Here we collect 6 crystals of space group R-3m that contain arsenic and list their basal-plane thermal expansion coefficient at 300 K, entropy at 298 K and elastic constant C13. All values were calculated with PBEsol, using VASP 6.6.1.

| crystal | basal-plane thermal expansion coefficient at 300 K (×10⁻⁶/K) | entropy at 298 K (J/(K·mol of atoms)) | C13 (GPa) |
|---|---|---|---|
| Al2AsP | 16 | 30 | 70.83 |
| As | 6 | 36 | 31.22 |
| K3Cu3As2 | 42 | 41 | 19.35 |
| Ca2AsI | 17 | 40 | 19.22 |
| K4CdAs2 | 35 | 47 | 7.50 |
| K4ZnAs2 | 34 | 45 | 7.24 |

As a rule, the crystals with a higher entropy at 298 K have a lower elastic constant C13, though the rule is not strict. K3Cu3As2 and Ca2AsI run against this: K3Cu3As2 has the higher entropy at 298 K (41 J/(K·mol of atoms) against 40 J/(K·mol of atoms)), yet its elastic constant C13 is higher (19.35 GPa against 19.22 GPa).